## Table of maximum zone-centre phonon frequency without LO shift and mean nearest-neighbour distance for crystals of space group Fmmm

Below are 9 crystals of space group Fmmm. For each, the table gives maximum zone-centre phonon frequency without LO shift and mean nearest-neighbour distance as calculated with SevenNet-0 in SevenNet.

| crystal | max. phonon at Γ, no LO shift (cm⁻¹) | mean nearest-neighbour distance (Å) |
|---|---|---|
| BaSbBr | 192.0 | 3.11 |
| SrSbBr | 179.9 | 3.00 |
| CaSbBr | 168.6 | 2.93 |
| GaInTeS | 297.0 | 2.80 |
| Re2W | 171.2 | 2.66 |
| TaW2Si6 | 343.7 | 2.61 |
| W2MoSi6 | 351.9 | 2.61 |
| Fe2Ru | 346.8 | 2.39 |
| CoNiB | 500.9 | 2.12 |

Mean nearest-neighbour distance and maximum zone-centre phonon frequency without LO shift tend to move in opposite directions. Where the mean nearest-neighbour distance is larger, the maximum zone-centre phonon frequency without LO shift is mostly lower. BaSbBr goes against this: its mean nearest-neighbour distance is larger than that of CaSbBr (3.11 Å against 2.93 Å), yet its maximum zone-centre phonon frequency without LO shift is higher (192.0 cm⁻¹ against 168.6 cm⁻¹). The largest mean nearest-neighbour distance is that of BaSbBr, at 3.11 Å. The smallest mean nearest-neighbour distance is that of CoNiB, at 2.12 Å.